For this table I ran GPAW with LDA on 8 crystals of space group P6_3/mmc and took their mean nearest-neighbour distance, density and formation energy from the output. I added the mean atomic mass for comparison, but it comes straight from the formula rather than from the calculations.

```
crystal  mean nearest-neighbour distance (Å)  density (g/cm³)  mean atomic mass (u)  formation energy (eV/atom)
SnC                                     2.04             5.55                 65.36                        1.33
NbTe2                                   2.75             7.93                116.04                       -0.49
NbSe2                                   2.57             6.96                 83.62                       -0.92
Nb2PC                                   2.28             7.28                 57.20                       -0.92
NbS2                                    2.44             4.96                 52.34                       -1.27
InCuO2                                  1.90             6.62                 52.59                       -1.35
ZrClF                                   2.19             3.79                 48.56                       -2.08
MgO                                     1.99             3.13                 20.15                       -2.98
```

There is a loose tendency for crystals with a higher mean atomic mass to have a higher formation energy too. I'd point out NbTe2 and SnC as a counterexample. NbTe2 has a mean atomic mass of 116.04 u and SnC one of 65.36 u, while their formation energies are -0.49 eV/atom and 1.33 eV/atom, so the formation energy of NbTe2 is lower.

As usual for LDA, the volumes are likely slightly smaller than measured and the densities slightly too high.